For 8 films with (110) faces that contain molybdenum, we calculated the surface energy, density of states near the Fermi level and work function with PBEsol in SIESTA, and the results are collected below.

```
crystal	crystal structure	film	surface energy (J/m²)	DOS within 0.2 eV of the Fermi level (states/eV per atom)	work function (eV)
MoB4(110)	Immm	5.1 Å	2.573	0.4	4.9
MoSiGe(110)	C2/m	12.0 Å	2.175	0.5	4.8
WMoSi4(110)	Cmme	5.9 Å	2.868	0.5	4.8
Ta3Mo3N4(110)	P4mm	6.4 Å	2.531	0.6	3.3
TaWMo(110)	I4mm	11.2 Å	3.418	0.7	4.4
W3Mo2(110)	C2/m	12.6 Å	3.748	0.7	3.9
TiMoN(110)	I4_1md	7.4 Å	3.162	0.8	3.1
WMo3(110)	P4/mmm	4.4 Å	3.249	1.0	4.3
```

A higher density of states near the Fermi level tends to go with a higher surface energy, although not in every case. This does not hold for WMo3(110) and W3Mo2(110). The density of states near the Fermi level of WMo3(110) is higher (1.0 states/eV per atom against 0.7 states/eV per atom), but its surface energy of 3.249 J/m² is lower than the 3.748 J/m² of W3Mo2(110). The mean surface energy is 3.321 J/m² for the 4 crystals that contain tungsten and 2.610 J/m² for all the others.